### Crystals of three elements, calculated band gaps

Calculated band gaps for 13 crystals of three elements. Method RPBE+D3, program GPAW. Relaxation was done separately, with PBE. Mean atomic mass is not a calculated result. It follows from the formula.

\begin{tabular}{lrr}
\hline
crystal & mean atomic mass (u) & band gap (eV) \\
\hline
MgSiO3 (R32) & 20.08 & 4.947 \\
Mg2Al2O5 (P-1) & 20.29 & 3.517 \\
Al5GaN6 (P31m) & 24.06 & 3.671 \\
Mg2ZnO3 (C2/m) & 27.00 & 2.963 \\
Al3InO6 (R3) & 29.18 & 3.632 \\
Mg2Ga2O5 (P2\_1/m) & 29.78 & 2.713 \\
LaGaO3 (cubic perovskite) & 51.33 & 3.422 \\
Al2InAs3 (Imm2) & 65.59 & 1.016 \\
SrPbO3 (cubic perovskite) & 68.56 & 0.000 \\
Na2InSn (P6\_3/mmc) & 69.88 & 0.000 \\
GaInAs2 (R3m) & 83.60 & 0.000 \\
Al3InSb4 (Pmm2) & 85.35 & 0.815 \\
BaAu4P2 (R-3m) & 141.02 & 0.000 \\
\hline
\end{tabular}

4 crystals contain magnesium. Their mean band gap is 3.535 eV, against 1.395 eV for the rest. Crystals with a larger band gap mostly have a lower mean atomic mass. Al3InSb4 and SrPbO3 go against the trend. Band gap: 0.815 eV and 0.000 eV. Mean atomic mass: 85.35 u and 68.56 u, so the mean atomic mass of Al3InSb4 is higher.

Measured band gaps are usually larger than those from RPBE+D3.